For 8 point defects in crystals that contain manganese, the table gives the maximum atomic spin moment and distance to the site's neighbours that VASP 6.6.1 yields at the r2SCAN level.

| crystal | crystal structure | defect | max. spin moment of an atom (μB) | mean distance to neighbours (Å) |
|---|---|---|---|---|
| MnSe2O6 | P2_1/c | 12.5% Sb | 2.8 | 1.94 |
| MnPt3 | Cu3Au type | 11.1% Co | 4.1 | 2.75 |
| MnAlGe | P4/nmm | 12.5% Si | 2.6 | 2.58 |
| MnSbSe2I | C2/m | 25% Sn | 4.4 | 2.96 |
| MnNi4Cu3 | I4/mmm | 16.7% Pd | 3.8 | 2.56 |
| MnNiSb | half-Heusler | 25% Ge | 3.9 | 2.46 |
| Mn2Ni5Pt | P4/mmm | 5% Cu | 3.7 | 2.54 |
| CsMnI3 | P6_3/mmc | K-doped, cell of 30 atoms | 4.5 | 4.15 |

The table places K-doped CsMnI3 at the top in maximum atomic spin moment, with 4.5 μB, and MnAlGe with 12.5% Si at the bottom, with 2.6 μB. A larger distance to the site's neighbours tends to go with a larger maximum atomic spin moment in this set. An exception is MnAlGe with 12.5% Si, whose distance to the site's neighbours of 2.58 Å is larger than that of MnNiSb with 25% Ge (2.46 Å), while its maximum atomic spin moment, 2.6 μB, is smaller than that of MnNiSb with 25% Ge, 3.9 μB. Despite a similar distance to the site's neighbours, 2.58 Å for MnAlGe with 12.5% Si and 2.54 Å for Mn2Ni5Pt with 5% Cu, the two differ clearly in the maximum atomic spin moment: 2.6 μB against 3.7 μB.